**Films that contain zirconium: work function and surface energy**

For 18 films that contain zirconium, work function and surface energy were calculated with PBE, using CP2K. The table gives the results.

```
crystal	crystal structure	film	work function (eV)	surface energy (J/m²)
ZrTiN2(110)	P4/mmm	4.5 Å	2.3	1.317
Zr2HfTi2N5(110)	I4/mmm	8.9 Å	2.3	1.322
ZrTiSi2(010)	Pmn2_1	20.3 Å	2.6	2.437
ZrHf4C2N3(010)	Imm2	6.9 Å	2.8	1.609
ZrHf(11-20)	WC type	6.4 Å	3.1	1.761
ZrWC(11-20)	P3m1	7.9 Å	3.3	2.564
ZrSi(001)	Cmcm	13.2 Å	3.6	1.800
ZrTiSi4(110)	F222	4.3 Å	3.7	1.761
Zr2Au(100)	I4/mmm	5.0 Å	3.7	1.710
ZrHf3N4(100)	Imm2	6.3 Å	3.8	2.486
ZrRuN2(11-20)	R-3m	6.6 Å	4.0	2.571
ZrTa3C4(010)	P2_1/m	6.4 Å	4.1	3.346
ZrAl3(100)	I4/mmm	4.0 Å	4.1	1.710
ZrTiC2(010)	Pmmn	9.1 Å	4.2	1.506
ZrPtSi2(100)	Pmn2_1	8.1 Å	4.3	1.178
ZrSi2(001)	Cmcm	3.7 Å	4.4	1.597
ZrTa2C3(001)	Immm	4.8 Å	4.4	3.946
ZrPtSi(010)	Pnma	5.9 Å	4.4	2.282
```

Mean work function: 3.0 eV for the 5 crystals that contain titanium, 3.8 eV for the others. Sorting by work function does not bring out any clear order in surface energy.